This page collects 8 crystals of space group R-3m together with their formation energy, volume per atom and density, which we calculated with PET-OMAD-S using UPET. While the other values are calculated, the mean atomic mass is read off from the composition given by the formula.

| crystal | formation energy (eV/atom) | volume per atom (Å³) | mean atomic mass (u) | density (g/cm³) |
|---|---|---|---|---|
| TiWN2 | -0.9981 | 9.6 | 65 | 11.22 |
| Ta2MoB6 | -0.5885 | 8.9 | 58 | 10.84 |
| ZnCu | -0.0841 | 12.3 | 64 | 8.68 |
| TiRh | -0.5465 | 14.7 | 75 | 8.54 |
| GaInAs2 | -0.0505 | 20.6 | 84 | 6.74 |
| NaCd4As3 | -0.1726 | 23.9 | 87 | 6.05 |
| GaAlAs2 | -0.1260 | 18.4 | 62 | 5.55 |
| YSc2 | 0.0400 | 25.9 | 60 | 3.82 |

The volume per atom ranges from 8.9 Å³ for Ta2MoB6 up to 25.9 Å³ for YSc2. On the whole, the volume per atom runs against the density: where the density is higher, the volume per atom tends to be smaller. One exception to this is TiWN2, which has a higher density than Ta2MoB6 (11.22 g/cm³ against 10.84 g/cm³), yet its volume per atom of 9.6 Å³ is larger than the 8.9 Å³ of Ta2MoB6. The comparison between TiWN2 and Ta2MoB6 shows that volume per atom does not settle density alone. The atoms of TiWN2 occupy more space, but with a mean atomic mass of 65 u against 58 u, they are heavy enough to make TiWN2 the denser crystal, as density is mean atomic mass over volume per atom. Splitting the table helps here: the 3 crystals that contain arsenic reach a mean volume per atom of 21.0 Å³, and the remaining ones 14.3 Å³.